For this exercise we calculated the band gaps of 8 crystals of space group R-3m that contain selenium with PBEsol, using the unnamed plane-wave code, and collected the results in the table. Unlike the other values, the mean atomic mass needs no calculation beyond the formula.

```
crystal	mean atomic mass (u)	band gap (eV)
Se	78.97	0.00
LuAgSe2	110.20	1.49
Pb2SeS	131.36	0.17
Pb2TeSe	155.24	0.41
WSe2	113.93	0.00
TlBiSe2	142.83	0.07
Bi4Se3	153.26	0.00
Bi2Te2Se	150.43	0.03
```

For these crystals, the mean atomic mass and the band gap appear to vary independently of each other.